**Computed formation energy, volume per atom and minimum optical phonon frequency of crystals that contain nitrogen**

The table lists formation energy, volume per atom and minimum optical phonon frequency for 18 crystals that contain nitrogen. All values were calculated with rev-vdW-DF2 in VASP 6.6.1.

```
crystal            formation energy (eV/atom)  volume per atom (Å³)  min. optical phonon at Γ (cm⁻¹)
B3SbN2 (R32)                            -0.37                14.615                          -135.37
B3AsN2 (Cm)                             -0.50                10.546                           237.53
TaN (NiAs type)                         -1.25                10.646                           120.42
Li2C2SN2O (Pm)                          -0.75                15.018                            80.84
AlBN2 (Pmmn)                            -0.99                 9.486                          -330.75
MgGeN2 (P3m1)                           -0.52                12.145                           156.41
Al2PN (Amm2)                            -0.54                15.178                          -227.02
SiSnN2 (P-6m2)                           0.51                14.546                          -412.18
GaBAsN (Amm2)                           -0.25                16.717                           153.24
B3SbN2 (P31m)                           -0.25                13.776                           254.61
MgSnN2 (P3m1)                           -0.38                14.250                           126.71
GaN (P-6m2)                             -0.23                13.637                           -83.35
B4PN3 (P-6m2)                           -0.31                10.671                          -477.93
InBN2 (P-62m)                           -0.14                12.422                          -207.88
ScB2N3 (P6_3/mcm)                       -1.04                13.244                          -187.89
ScInN2 (R-3m)                           -0.95                12.085                           132.08
BN (Fmm2)                               -1.37                 8.947                           744.52
Cu2C2SN2O (Pm)                          -0.07                15.658                            21.88
```

Knowing the minimum optical phonon frequency of a crystal here says little about its formation energy. The minimum optical phonon frequency ranges from -477.93 cm⁻¹ for B4PN3 to 744.52 cm⁻¹ for BN.

Some entries in the phonon table are negative. These are imaginary frequencies, listed with a minus sign. They show that the structure is unstable as given.